GPAW was used with PBE+D3(BJ) to calculate the electron affinity and band gap of the 10 sheets that contain iodine tabulated below.

| crystal | form | electron affinity (eV) | band gap (eV) |
|---|---|---|---|
| SnPbI6 | single layer | 5.356 | 0.772 |
| NiI2 | 2 layers | 4.921 | 0.173 |
| Ga2Te2ICl | 2 layers | 4.062 | 1.626 |
| MgHgI4 | 2 layers | 4.312 | 1.834 |
| CdGeI4 | 2 layers | 3.956 | 1.892 |
| PbI2 | 4 layers | 3.860 | 2.261 |
| BiIO | single layer | 4.674 | 1.591 |
| InTeI | 2 layers | 4.157 | 1.834 |
| TeI | 2 layers | 4.696 | 0.687 |
| AuI | 3 layers | 3.426 | 1.406 |

On the whole, band gap and electron affinity move in opposite directions: where the band gap is larger, the electron affinity tends to be smaller. The trend does not hold for MgHgI4 and AuI. Although MgHgI4 has the larger band gap of the two (1.834 eV versus 1.406 eV), its electron affinity of 4.312 eV is larger than that of AuI (3.426 eV). PbI2 has the largest band gap of all entries, at 2.261 eV. At the other end is NiI2, with 0.173 eV.